## Calculated Poisson's ratio and transverse speed of sound of crystals that contain magnesium

The table below lists the Poisson's ratio and transverse speed of sound of 11 crystals that contain magnesium, as they were calculated with PET-OMAD-S in UPET. No calculation was needed for the mean atomic mass, which was obtained from the formula of each crystal.

| crystal | Poisson's ratio | transverse speed of sound (km/s) | mean atomic mass (u) |
|---|---|---|---|
| MgZnO2 (P4/mmm) | 0.261 | 4.35 | 30.42 |
| MgCd4Te3Se2 (Imm2) | 0.357 | 1.59 | 101.47 |
| Mg2SiSnN4 (I-4) | 0.293 | 4.07 | 31.43 |
| Mg2HgSe2S (Cmc2_1) | 0.381 | 1.64 | 73.20 |
| Mg3ZnSe4 (R-3m) | 0.263 | 2.80 | 56.77 |
| SrMg2 (P6_3/mmc) | 0.280 | 2.26 | 45.41 |
| MgIn4CdTe8 (F-43m) | 0.373 | 1.41 | 115.49 |
| Li4Mg4BiAs3 (P-43m) | 0.223 | 2.82 | 46.56 |
| MgHgTe2 (P-4m2) | 0.392 | 1.21 | 120.02 |
| Mg4GePb (P4/mmm) | 0.213 | 2.62 | 62.84 |
| MgCdHgS3 (P3m1) | 0.378 | 1.75 | 72.25 |

Crystals with a higher Poisson's ratio tended to have a lower transverse speed of sound. This did not hold for Mg2SiSnN4 and Mg4GePb. The Poisson's ratio of Mg2SiSnN4 was higher (0.293 against 0.213), while its transverse speed of sound was higher (4.07 km/s against 2.62 km/s). The crystals MgZnO2 and Mg3ZnSe4 had nearly the same Poisson's ratio, 0.261 and 0.263, but clearly different values of the transverse speed of sound: 4.35 km/s and 2.80 km/s. The highest Poisson's ratio in the table was that of MgHgTe2, 0.392, and the lowest was that of Mg4GePb, 0.213. Averaged over the 3 crystals that contain mercury, the Poisson's ratio came to 0.384, against 0.283 for the remaining crystals.